I calculated the work function and density of states near the Fermi level for 8 films that contain vanadium with LDA, using SIESTA 5.4.2, and put the results in the table below. For the geometries, I used structures that had already been relaxed with PBEsol, a different method.

```
crystal         crystal structure    film  work function (eV)  DOS within 0.2 eV of the Fermi level (states/eV per atom)
NbVO4(100)                P-42_1m   4.7 Å                 5.2                                                        0.5
VNi2(110)                    Immm   8.1 Å                 4.9                                                        1.2
V2CoRuGe2(100)             Pmn2_1   3.8 Å                 4.7                                                        0.9
VAl3(100)                  I4/mmm   7.5 Å                 4.4                                                        0.7
VGe2(0001)                 P6_222   8.8 Å                 4.3                                                        0.9
ScVGe4(110)                  F222   4.3 Å                 4.2                                                        0.6
ScVSn2(100)                Pmn2_1   6.4 Å                 3.7                                                        0.7
TiVS2(010)                 Pmc2_1  17.4 Å                 2.4                                                        0.6
```

VNi2(110) has the highest density of states near the Fermi level in the table (1.2 states/eV per atom), and NbVO4(100) has the lowest density of states near the Fermi level (0.5 states/eV per atom). Comparing the density of states near the Fermi level with the work function across the table, there is no clear pattern.